Computed densities of crystals that contain boron

Below you find the densities for 8 crystals that contain boron. The numbers are calculated values. We used PBEsol in the unnamed code. Mean atomic mass comes straight from the chemical formula, not from the calculations.

\begin{tabular}{lrrr}
\hline
crystal & structure & density (g/cm³) & mean atomic mass (u) \\
\hline
BN & Fmm2 & 2.1 & 12 \\
LiMgBN2 & I-4m2 & 1.8 & 14 \\
Mg2B & antifluorite & 2.1 & 20 \\
Al8B4P9N3 & P1 & 2.7 & 24 \\
AgB2 & P6/mmm & 7.0 & 43 \\
Ti2InB2 & P-6m2 & 6.1 & 46 \\
AlWB & Cmcm & 10.7 & 74 \\
Hf2B & P6\_3/mmc & 13.3 & 123 \\
\hline
\end{tabular}

Compare the mean atomic mass with the density. On the whole, a higher mean atomic mass comes with a higher density. The tendency does not always hold. For LiMgBN2 the mean atomic mass is 14 u, for BN it is 12 u. The density of LiMgBN2 is 1.8 g/cm³, which is lower than the 2.1 g/cm³ of BN. The less dense crystal here is LiMgBN2, even though its atoms weigh more. They simply take up more room, with 12.6 Å³ per atom instead of the 9.7 Å³ found in BN. Density is mass over volume, and the volume wins in this case. The 3 crystals that contain nitrogen have a mean density of 2.2 g/cm³. For the others the mean is 7.8 g/cm³.